**Point defects in crystals that contain oxygen: maximum shift of a host atom and outward shift of the neighbours**

The table lists maximum shift of a host atom and outward shift of the neighbours for 7 point defects in crystals that contain oxygen. All values were calculated with SevenNet-0 in SevenNet 0.13.0.

```json
[
  {"crystal": "WSiGe2O8", "crystal structure": "Immm", "defect": "W-on-Ge antisite, cell of 24 atoms", "max. shift of a host atom (Å)": 0.14, "mean outward shift of neighbours (Å)": 0.099},
  {"crystal": "ZnCdSn2O6", "crystal structure": "R3", "defect": "Cd-on-Zn antisite, cell of 40 atoms", "max. shift of a host atom (Å)": 0.15, "mean outward shift of neighbours (Å)": 0.101},
  {"crystal": "HfTi2VO8", "crystal structure": "Pm", "defect": "Hf-on-Ti antisite (site 2 of 2), cell of 24 atoms", "max. shift of a host atom (Å)": 0.10, "mean outward shift of neighbours (Å)": 0.081},
  {"crystal": "SiGeO4", "crystal structure": "Pnc2", "defect": "Si vacancy, cell of 23 atoms", "max. shift of a host atom (Å)": 0.22, "mean outward shift of neighbours (Å)": 0.118},
  {"crystal": "MgZnO2", "crystal structure": "P3m1", "defect": "Zn vacancy, cell of 35 atoms", "max. shift of a host atom (Å)": 0.51, "mean outward shift of neighbours (Å)": 0.278},
  {"crystal": "Li3CrO4", "crystal structure": "Pmn2_1", "defect": "Li-on-Cr antisite, cell of 32 atoms", "max. shift of a host atom (Å)": 0.87, "mean outward shift of neighbours (Å)": 0.185},
  {"crystal": "WO3", "crystal structure": "Cmmm", "defect": "W vacancy, +0.75% biaxial strain in the (110) plane, cell of 31 atoms", "max. shift of a host atom (Å)": 0.21, "mean outward shift of neighbours (Å)": -0.028}
]
```

Look at outward shift of the neighbours and maximum shift of a host atom side by side. A larger outward shift of the neighbours usually comes with a larger maximum shift of a host atom. Take the W-on-Ge antisite in WSiGe2O8 and the W vacancy in WO3. The W-on-Ge antisite in WSiGe2O8 has the larger outward shift of the neighbours, 0.099 Å against -0.028 Å. But its maximum shift of a host atom is smaller, 0.14 Å against 0.21 Å. Of all the crystals here, the Zn vacancy in MgZnO2 has the largest outward shift of the neighbours. Its value is 0.278 Å. The smallest outward shift of the neighbours is that of the W vacancy in WO3, -0.028 Å.